**Crystals of space group Immm that contain oxygen compared by band gap and mean nearest-neighbour distance**

The table lists the band gap and mean nearest-neighbour distance of 6 crystals of space group Immm that contain oxygen, calculated with HISS in the unnamed code. The mean atomic mass needs no calculation beyond the formula itself.

\begin{tabular}{lrrr}
\hline
crystal & band gap (eV) & mean atomic mass (u) & mean nearest-neighbour distance (Å) \\
\hline
TaAl2N3O & 0.00 & 42 & 1.83 \\
Sc2TaN3O & 1.52 & 47 & 1.93 \\
HfVSn2O8 & 4.07 & 50 & 1.98 \\
Lu2TaN3O & 1.77 & 84 & 2.03 \\
Y2TaN3O & 1.78 & 60 & 2.05 \\
La2TaN3O & 1.80 & 74 & 2.14 \\
\hline
\end{tabular}

Where the mean nearest-neighbour distance is larger, the band gap is mostly larger too. Y2TaN3O and HfVSn2O8 go against this: Y2TaN3O has the larger mean nearest-neighbour distance (2.05 Å against 1.98 Å), yet its band gap is smaller (1.78 eV against 4.07 eV).

The band gap increases steadily down the group in Sc2TaN3O 1.52 eV, Y2TaN3O 1.78 eV, La2TaN3O 1.80 eV. HfVSn2O8 has the largest band gap in the table (4.07 eV) and TaAl2N3O the smallest (0.00 eV).